### Distance to the site's neighbours, density of states near the Fermi level and change in volume per atom across point defects in crystals that contain titanium

The table lists distance to the site's neighbours, density of states near the Fermi level and change in volume per atom for 11 point defects in crystals that contain titanium. All values were calculated with PBEsol in VASP 6.6.1.

```
crystal	crystal structure	defect	mean distance to neighbours (Å)	DOS within 0.4 eV of the Fermi level (states/eV per atom)	change in volume (%)
TiNbPb2O6	P4/mmm	F-doped, cell of 30 atoms	2.104	0.322	1.057
TiRu5W4	P4/mmm	12.5% Ta	2.786	0.877	0.562
Ti2Al9W	P4/mmm	Si-doped, cell of 24 atoms	2.783	0.611	-0.781
TiMo3C2N2	P-3m1	25% O	2.234	0.398	-0.074
TiN	rock salt	Re-doped, cell of 32 atoms	2.139	0.433	0.278
TiPO4	Cmcm	16.7% Ge	1.752	0.224	1.828
Zr2TiNiSi4	Pm	25% Ga	2.660	0.548	2.160
HfTiCN	P4mm	P-doped, cell of 32 atoms	2.361	0.264	2.958
Zr3Ti2Si3	P6_3/mcm	Hf-doped, cell of 32 atoms	2.744	0.575	1.016
Hf2Ti3C2N3	Cm	16.7% Si	2.390	0.319	3.762
HfTi2N3	I4/mmm	V-doped, cell of 30 atoms	2.119	0.419	-2.193
```

For density of states near the Fermi level, TiRu5W4 with 12.5% Ta leads with 0.877 states/eV per atom. TiPO4 with 16.7% Ge comes last with 0.224 states/eV per atom. The distance to the site's neighbours and the density of states near the Fermi level tend to rise together. Crystals with a larger distance to the site's neighbours mostly have a higher density of states near the Fermi level. Not every pair fits. For P-doped HfTiCN, the distance to the site's neighbours is 2.361 Å, larger than the 2.119 Å of V-doped HfTi2N3. Its density of states near the Fermi level of 0.264 states/eV per atom is lower than the 0.419 states/eV per atom of V-doped HfTi2N3.